# Calculated Debye temperature, elastic constant C11 and elastic constant C44 of crystals that contain copper

This table holds calculated Debye temperature, elastic constant C11 and elastic constant C44 for 12 crystals that contain copper. The calculations used CHGNet 0.3.0 as implemented in the chgnet package.

```
crystal	structure	elastic Debye temperature (K)	C11 (GPa)	C44 (GPa)
CuAu	P4/mmm	145.32	164.40	23
CuCl	wurtzite	213.51	79.61	8
InCuTe2	I-42d	58.14	43.70	3
CoCu3Pd4O8	R-3m	280.17	153.11	16
Cu2O	Pn-3m	75.85	147.22	1
Co3CuPd4O8	R-3m	284.85	185.37	13
MgCuO2	P3m1	308.12	147.05	20
LaHf2CuO6	P4/mmm	327.30	283.81	21
CaCu5	P6/mmm	296.73	123.82	31
Ni3Cu2SbO8	R-3m	264.91	131.42	20
SrCuO2	P4/mmm	425.54	218.62	41
CaCuO2	P4/mmm	455.03	246.62	23
```

Where the elastic constant C44 is higher, the Debye temperature is usually higher too. Compare CuAu and Co3CuPd4O8: elastic constant C44 23 GPa against 13 GPa, Debye temperature 145.32 K against 284.85 K. Despite the higher elastic constant C44, CuAu has the lower Debye temperature. CaCu5 and LaHf2CuO6 also go against the tendency. The elastic constant C44 of CaCu5 is higher (31 GPa vs. 21 GPa), but its Debye temperature (296.73 K) is lower than that of LaHf2CuO6 (327.30 K). The highest elastic constant C44 belongs to SrCuO2, at 41 GPa. The lowest elastic constant C44 belongs to Cu2O, at 1 GPa.